Results for point defects in crystals that contain tellurium: distance to the site's neighbours and change in volume per atom

For 13 point defects in crystals that contain tellurium, we calculated the distance to the site's neighbours and change in volume per atom with PBEsol, using GPAW. The results are collected in the table.

| crystal | crystal structure | defect | mean distance to neighbours (Å) | change in volume (%) |
|---|---|---|---|---|
| LiGaTe2 | I-42d | Al-doped, cell of 40 atoms | 2.62 | 0.049 |
| SnPb3Te4 | P4/mmm | Sb-doped, cell of 32 atoms | 3.13 | −0.663 |
| Zn7HgTe8 | Pm | 14.3% B | 2.39 | −3.873 |
| Be3Te2S | Cc | Li-doped, cell of 36 atoms | 2.24 | 1.075 |
| HfTeF2 | P4/mmm | Zr-doped, cell of 32 atoms | 2.08 | 0.185 |
| ZnCdTe2 | P-4m2 | 12.5% Bi | 2.73 | 0.657 |
| Sc2Ge3Te3Se3 | C2/m | As-doped, cell of 33 atoms | 2.73 | −0.624 |
| MgZn2Cd3Te6 | P3m1 | Bi-doped, cell of 36 atoms | 2.81 | 0.288 |
| GeSnSb2Te3Se2 | Cm | 25% Pb | 3.06 | 0.774 |
| SrGa2Te4 | Cccm | 16.7% La | 3.34 | −0.878 |
| GaInTe2 | P4/mmm | 25% Pb | 3.08 | 2.333 |
| KMo3Te3 | P6_3/m | 16.7% W | 2.76 | 0.204 |
| SnTe | rock salt | Sb-doped, cell of 32 atoms | 3.05 | −1.169 |

The distance to the site's neighbours and the change in volume per atom vary here without any evident relation to each other. Sb-doped SnPb3Te4 (distance to the site's neighbours 3.13 Å, change in volume per atom −0.663 %) and GaInTe2 with 25% Pb (distance to the site's neighbours 3.08 Å, change in volume per atom 2.333 %) show that two crystals with nearly equal distance to the site's neighbours can differ clearly in change in volume per atom. If you split the table into the 3 crystals that contain tin and the rest, the mean distance to the site's neighbours is 3.08 Å for the first group and 2.68 Å for the second.